## Table of formation energy and band gap for crystals that contain oxygen

Calculated quantities: formation energy and band gap. Set: 10 crystals that contain oxygen. Method: r2SCAN+D4. Program: VASP.

| crystal | structure | formation energy (eV/atom) | band gap (eV) |
|---|---|---|---|
| CsNO | Amm2 | -0.3045 | 0.00 |
| SiO2 | I4_1/amd | -2.9031 | 7.27 |
| BiSbBr2O2 | Imma | -1.3256 | 1.91 |
| MgZnO2 | P3m1 | -2.3353 | 2.33 |
| NaHO | P2_1/m | -1.4791 | 3.78 |
| Bi2O3 | Fd-3m | -1.3243 | 2.84 |
| NaHO | Cmcm | -1.4787 | 3.77 |
| BaLiLaTeO6 | F-43m | -2.6143 | 4.04 |
| SiO2 | P4_12_12 | -3.0726 | 6.43 |
| Sr2MgTeO6 | P4/mmm | -2.4059 | 0.00 |

Crystals with a higher formation energy mostly have a smaller band gap. The tendency does not hold for Bi2O3 compared with Sr2MgTeO6. Although the formation energy of Bi2O3 is higher (-1.3243 eV/atom against -2.4059 eV/atom), its band gap, 2.84 eV, is larger than the 0.00 eV of Sr2MgTeO6.